Here are 12 crystals that contain palladium with their elastic constant C33, elastic constant C13, elastic constant C44 and Young's modulus. Every value comes from an EAM calculation in LAMMPS.

```
crystal,C33 (GPa),C13 (GPa),C44 (GPa),Young's modulus (GPa)
Cu3Pd2 (R-3m),252.28,111.25,33.7,103.6
Fe3Pd (P-6m2),206.69,73.19,35.4,110.0
Fe9Pd2Pt (P4/mmm),159.07,136.67,82.1,116.3
NiPd (WC type),245.51,98.54,34.7,124.7
Ni2Pd (P-6m2),227.75,80.58,38.5,133.5
FeCo2Pd (P-6m2),260.91,103.87,47.5,136.0
Fe2Pd3 (R-3m),254.46,109.38,44.9,141.4
Fe2Co3Pd3 (P4mm),195.27,168.76,95.4,146.1
FePd4 (R-3m),283.54,132.74,45.5,146.3
Fe2PdPt (P4/mmm),199.34,178.39,91.0,151.8
CoNi2Pd (R3m),279.10,102.77,53.6,160.2
Co3Pd2 (P-3m1),297.09,127.11,53.2,160.8
```

A higher elastic constant C13 usually comes with a higher elastic constant C44 here, with some exceptions. Take Cu3Pd2 and Ni2Pd: the elastic constant C13 is higher for Cu3Pd2 (111.25 GPa against 80.58 GPa), but the elastic constant C44 is lower (33.7 GPa against 38.5 GPa).